**A comparison of density and mean nearest-neighbour distance across crystals of space group C2/c that contain sulfur**

The density and mean nearest-neighbour distance shown below were computed for 6 crystals of space group C2/c that contain sulfur using PBE in the unnamed plane-wave code.

```
crystal,density (g/cm³),mean nearest-neighbour distance (Å)
Zr2PtSnS8,4.485,2.481
BaS2,3.722,2.476
YAuS3,5.366,2.461
AuSbS3,5.834,2.448
InAuS3,5.878,2.424
GaAuS3,5.710,2.386
```

Among these crystals, Zr2PtSnS8 has the largest mean nearest-neighbour distance, at 2.481 Å, while GaAuS3 has the smallest, at 2.386 Å. In most cases, a crystal with a higher density than another has a smaller mean nearest-neighbour distance. An example of an exception is provided by Zr2PtSnS8 and BaS2. The density is higher for Zr2PtSnS8 (4.485 g/cm³) than for BaS2 (3.722 g/cm³), but the mean nearest-neighbour distance is larger for Zr2PtSnS8, at 2.481 Å against 2.476 Å.